# Data for crystals with the zinc-blende structure: calculated volume per atom, density of states near the Fermi level and Fermi velocity

Listed here are 6 crystals with the zinc-blende structure with their volume per atom, density of states near the Fermi level and Fermi velocity. These are calculated values, obtained with r2SCAN in VASP 6.6.1, not measurements. The mean atomic mass needs no calculation of this kind, since it is fixed by the formula of each crystal.

```
crystal  volume per atom (Å³)  mean atomic mass (u)  DOS within 0.2 eV of the Fermi level (states/eV per atom)  mean Fermi velocity (×10⁵ m/s)
PdO                    14.101                 61.21                                                      1.571                            3.08
NbP                    21.535                 61.94                                                      1.053                            3.10
InS                    30.504                 73.44                                                      0.572                            4.72
NiN                     9.826                 36.35                                                      0.871                            5.09
YS                     28.527                 60.48                                                      0.496                            5.76
GaGe                   23.252                 71.18                                                      0.565                            7.92
```

The volume per atom and the mean atomic mass tend to go together here. Where the volume per atom is larger, the mean atomic mass is mostly higher as well. One exception is YS. Its volume per atom is larger than that of NbP (28.527 Å³ against 21.535 Å³), yet its mean atomic mass is lower (60.48 u against 61.94 u). Among these crystals the volume per atom is largest for InS and smallest for NiN, with values of 30.504 Å³ and 9.826 Å³.